The following table gives calculated values for 13 films with (11-20) faces: the work function and density of states near the Fermi level, obtained with optB88-vdW in CP2K 2026.2. Before these calculations, the structures had been relaxed with r2SCAN.

| crystal | crystal structure | film | work function (eV) | DOS within 0.2 eV of the Fermi level (states/eV per atom) |
|---|---|---|---|---|
| TaSiC2(11-20) | R3m | 8.0 Å | 4.4 | 0.240 |
| ZrHfTiN3(11-20) | P3m1 | 6.3 Å | 3.4 | 0.512 |
| RuMo(11-20) | WC type | 8.2 Å | 4.2 | 0.958 |
| MgZr(11-20) | R-3m | 9.1 Å | 3.5 | 0.893 |
| TiTaCN(11-20) | R3m | 4.6 Å | 4.2 | 0.511 |
| ZrNbC2(11-20) | R-3m | 8.0 Å | 3.8 | 0.292 |
| TaN(11-20) | WC type | 8.8 Å | 4.7 | 0.519 |
| Zr2CN(11-20) | R-3m | 4.9 Å | 3.6 | 0.436 |
| CdSnAs2(11-20) | R-3m | 8.0 Å | 4.8 | 0.452 |
| YB2(11-20) | P6/mmm | 11.5 Å | 3.2 | 0.389 |
| Al4CuPt(11-20) | R-3m | 8.2 Å | 4.7 | 0.407 |
| NbN(11-20) | WC type | 7.3 Å | 4.4 | 0.576 |
| ZrHfN2(11-20) | P-6m2 | 6.3 Å | 4.0 | 0.510 |

Of the crystals in the table, CdSnAs2(11-20) has the largest work function (4.8 eV) and YB2(11-20) has the smallest work function (3.2 eV). In this table, the work function and the density of states near the Fermi level show no clear relation to each other. A mean work function of 3.7 eV is found for the 5 crystals that contain zirconium, against 4.3 eV for the remaining ones.